## Band gap and volume per atom of crystals of space group Cmmm that contain germanium

This table contains calculated values of the band gap and volume per atom for 11 crystals of space group Cmmm that contain germanium. The calculations were made with r2SCAN in the unnamed code.

\begin{tabular}{lrr}
\hline
crystal & band gap (eV) & volume per atom (Å³) \\
\hline
SiGe2SnO8 & 2.70 & 9.56 \\
ZrGe3O8 & 2.66 & 10.20 \\
HfGeO4 & 2.26 & 10.95 \\
ZrGeO4 & 1.99 & 11.11 \\
Zr2SiGeO8 & 1.89 & 10.69 \\
TiGeO4 & 1.71 & 9.88 \\
W2Si3Ge & 0.00 & 13.82 \\
W2SiGe & 0.00 & 14.91 \\
ThGe2 & 0.00 & 23.50 \\
Mn3Cd2Re3Ge4 & 0.00 & 17.68 \\
VMoGe4 & 0.00 & 14.79 \\
\hline
\end{tabular}

Crystals with a larger band gap tend to have a smaller volume per atom. This does not hold for HfGeO4 and TiGeO4. The band gap of HfGeO4 is larger, 2.26 eV against 1.71 eV, while its volume per atom is larger, 10.95 Å³ against 9.88 Å³. A mean band gap of 2.20 eV is found for the 6 crystals that contain oxygen, compared with 0.00 eV for the rest. In the series TiGeO4 1.71 eV, ZrGeO4 1.99 eV, HfGeO4 2.26 eV, one element moves down its group at each step, and the band gap rises each time.